The data cover 14 crystals of three elements. For each one the table gives the elastic constant C12, elastic constant C11 and minimum optical phonon frequency. We calculated them with SevenNet-l3i5, using SevenNet 0.13.0.

| crystal | structure | C12 (GPa) | C11 (GPa) | min. optical phonon at Γ (cm⁻¹) |
|---|---|---|---|---|
| TiIrO3 | R3c | 315.20 | 229.1 | 54.91 |
| NbRhIr2 | P4/mmm | 232.22 | 387.4 | 84.31 |
| CoMoSi4 | P4/mmm | 169.86 | 169.3 | 173.54 |
| MgGeN2 | R-3m | 148.43 | 342.3 | 161.37 |
| InCu2Au | F-43m | 116.88 | 89.8 | 79.41 |
| Cr3NiAs4 | P-3m1 | 96.42 | 161.4 | 82.88 |
| Cr3NiBi4 | P-3m1 | 48.89 | 75.4 | 46.19 |
| Fe7Pd6Pt | P4/mmm | 83.66 | 218.2 | 28.68 |
| VNiSi | half-Heusler | 239.03 | 318.3 | 282.96 |
| MnCoNi2 | F-43m | 189.19 | 177.9 | 161.07 |
| ZrHfN2 | P-6m2 | 177.20 | 449.1 | 147.69 |
| TaNbC2 | P4/mmm | 276.72 | 513.5 | 121.79 |
| BaMgGe | half-Heusler | 23.47 | 71.3 | 145.90 |
| CoCu2Au | F-43m | 182.34 | 155.2 | 107.84 |

TaNbC2 has the highest elastic constant C11 in the table, 513.5 GPa. BaMgGe has the lowest elastic constant C11, 71.3 GPa. Crystals with a higher elastic constant C12 mostly have a higher elastic constant C11 as well. There are exceptions.

Compare TiIrO3 and ZrHfN2. TiIrO3 has the higher elastic constant C12, 315.20 GPa against 177.20 GPa. But its elastic constant C11 is lower, 229.1 GPa against 449.1 GPa. Likewise, MnCoNi2 has a higher elastic constant C12 than MgGeN2, 189.19 GPa against 148.43 GPa, but a lower elastic constant C11, 177.9 GPa against 342.3 GPa.